Calculated minimum direct gap and mean nearest-neighbour distance of films with (001) faces

Calculations with PBEsol, carried out in VASP, provide the minimum direct gap and mean nearest-neighbour distance of the 10 films with (001) faces listed below.

| crystal | crystal structure | film | minimum direct gap (eV) | mean nearest-neighbour distance (Å) |
|---|---|---|---|---|
| BiPO4(001) | Cmcm | 10.8 Å | 3.9 | 1.676 |
| HfTiO4(001) | C2/m | 12.9 Å | 3.3 | 1.895 |
| ZrTiO4(001) | C2/m | 7.2 Å | 3.1 | 1.926 |
| ZrHfO4(001) | P2_1 | 5.2 Å | 3.2 | 1.976 |
| ZrNF(001) | P2_1/c | 5.3 Å | 1.4 | 2.006 |
| ZnO(001) | rock salt | 4.3 Å | 2.3 | 2.113 |
| Zn3AsP5(001) | – | 14 Å, As at the surface | 1.7 | 2.238 |
| RuTe2(001) | Pa-3 | 12.8 Å | 0.3 | 2.578 |
| NaMgAs(001) | P4/nmm | 14.2 Å | 1.0 | 2.824 |
| PbTe(001) | rock salt | 19.3 Å | 0.9 | 3.096 |

The data indicate that minimum direct gap and mean nearest-neighbour distance tend to move in opposite directions. A larger minimum direct gap is mostly accompanied by a smaller mean nearest-neighbour distance. One exception is ZrHfO4(001), compared with ZrTiO4(001). Although the minimum direct gap of ZrHfO4(001) is larger (3.2 eV against 3.1 eV), its mean nearest-neighbour distance (1.976 Å) is larger than that of ZrTiO4(001) (1.926 Å).